## Volume per atom and Drude plasma energy for a set of crystals of space group R32

This table gives volume per atom and Drude plasma energy for 15 crystals of space group R32. None of these values are measured. They come from r2SCAN calculations carried out in the unnamed code. Keep in mind that the mean atomic mass is taken from the formula and is not an outcome of the calculations.

```
crystal  volume per atom (Å³)  mean atomic mass (u)  Drude plasma energy (eV)
VMo2N3                    9.6                 47.48                       6.0
VW2N3                     9.6                 76.77                       6.3
InCu5                    13.0                 72.09                       8.0
IrRu5                    13.6                116.26                       8.0
PtRu5                    13.8                116.74                       5.9
Al5W                     15.1                 53.12                       4.4
Al5Mo                    15.1                 38.48                       4.2
InPd5                    15.6                107.82                       4.8
TaAl5                    15.9                 52.64                       4.0
TiAl5                    16.0                 30.46                       4.7
Au5Pd                    17.1                181.88                       7.6
AgAu5                    17.5                182.12                       8.2
InAg5                    17.9                109.03                       7.2
InAu5                    18.1                183.28                       7.6
Au5Sn                    18.4                183.93                       6.6
```

The Drude plasma energy ranges from 4.0 eV for TaAl5 to 8.2 eV for AgAu5. Crystals with a higher mean atomic mass mostly have a higher Drude plasma energy as well, though this is a tendency and not a strict rule. PtRu5 and InCu5 go against this trend. PtRu5 has the higher mean atomic mass of the two (116.74 u against 72.09 u), yet its Drude plasma energy (5.9 eV) is lower than that of InCu5 (8.0 eV). The series InCu5 8.0 eV, InAg5 7.2 eV, InAu5 7.6 eV replaces one element by the next one down its group each time. The Drude plasma energy does not follow a steady trend along it. InPd5 and InAg5 have nearly the same mean atomic mass (107.82 u and 109.03 u) but clearly different Drude plasma energies: 4.8 eV and 7.2 eV.